Calculated Fermi velocity and density of states near the Fermi level of crystals of space group R3m

For this screening we calculated the Fermi velocity and density of states near the Fermi level of 9 crystals of space group R3m using PBEsol as implemented in VASP, and the results are collected in the table. The crystal structures were relaxed beforehand with PBE. Unlike the other columns, the mean atomic mass is taken straight from the formula.

```json
[
  {"crystal": "Y2ClF", "mean Fermi velocity (×10⁵ m/s)": 1.26, "DOS within 0.2 eV of the Fermi level (states/eV per atom)": 1.697, "mean atomic mass (u)": 58.07},
  {"crystal": "CdNiSe2", "mean Fermi velocity (×10⁵ m/s)": 3.13, "DOS within 0.2 eV of the Fermi level (states/eV per atom)": 0.878, "mean atomic mass (u)": 82.26},
  {"crystal": "LiFeO2", "mean Fermi velocity (×10⁵ m/s)": 1.43, "DOS within 0.2 eV of the Fermi level (states/eV per atom)": 0.744, "mean atomic mass (u)": 23.70},
  {"crystal": "LiMoN2", "mean Fermi velocity (×10⁵ m/s)": 2.98, "DOS within 0.2 eV of the Fermi level (states/eV per atom)": 0.633, "mean atomic mass (u)": 32.73},
  {"crystal": "CuBiSe2", "mean Fermi velocity (×10⁵ m/s)": 3.37, "DOS within 0.2 eV of the Fermi level (states/eV per atom)": 0.362, "mean atomic mass (u)": 107.62},
  {"crystal": "SnPb3", "mean Fermi velocity (×10⁵ m/s)": 7.28, "DOS within 0.2 eV of the Fermi level (states/eV per atom)": 0.257, "mean atomic mass (u)": 185.08},
  {"crystal": "CdSnBiSb", "mean Fermi velocity (×10⁵ m/s)": 4.70, "DOS within 0.2 eV of the Fermi level (states/eV per atom)": 0.200, "mean atomic mass (u)": 140.47},
  {"crystal": "CdSnN2", "mean Fermi velocity (×10⁵ m/s)": 1.94, "DOS within 0.2 eV of the Fermi level (states/eV per atom)": 0.177, "mean atomic mass (u)": 64.78},
  {"crystal": "Hg2PCl", "mean Fermi velocity (×10⁵ m/s)": 3.21, "DOS within 0.2 eV of the Fermi level (states/eV per atom)": 0.157, "mean atomic mass (u)": 116.90}
]
```

As a rule, though not without exceptions, a crystal with a higher Fermi velocity in this table also has a higher mean atomic mass. Not every crystal fits, though. LiFeO2 has a Fermi velocity of 1.43 ×10⁵ m/s against 1.26 ×10⁵ m/s for Y2ClF, but its mean atomic mass, at 23.70 u, is lower than the 58.07 u of Y2ClF.